Calculated longitudinal speed of sound and elastic constant C44 of crystals of two elements

In this example we computed the longitudinal speed of sound and elastic constant C44 of 12 crystals of two elements. Every calculation used PET-OMAD-S and was run in UPET.

```
crystal	structure	longitudinal speed of sound (km/s)	C44 (GPa)
HgTe	zinc blende	2.5	15.05
SiSn7	P3m1	3.5	16.52
Ag3Pt	P6_3/mmc	3.9	43.64
LiAg7	Fm-3m	3.9	52.22
ScPt3	Cu3Au type	4.4	117.74
CaPd2	cubic Laves	4.5	50.43
BeF2	P3_121	4.6	29.45
Li9Ge4	P6_3/mmc	4.8	20.40
SiGe7	P-43m	4.9	50.69
PtRu3	Cu3Au type	6.2	223.18
Al5W	P6_322	6.8	107.18
VN	NiAs type	9.9	263.58
```

The highest elastic constant C44 in the table belonged to VN, with 263.58 GPa, and the lowest to HgTe, with 15.05 GPa. As a rule, a higher longitudinal speed of sound went along with a higher elastic constant C44 in this table. The rule was a tendency, and it had exceptions.

Not all crystals followed this. Compared with LiAg7, Li9Ge4 had a higher longitudinal speed of sound, 4.8 km/s against 3.9 km/s, and still a lower elastic constant C44, 20.40 GPa against 52.22 GPa. SiGe7 was also an exception: its longitudinal speed of sound was higher than that of ScPt3 (4.9 km/s against 4.4 km/s), yet its elastic constant C44 was lower (50.69 GPa against 117.74 GPa).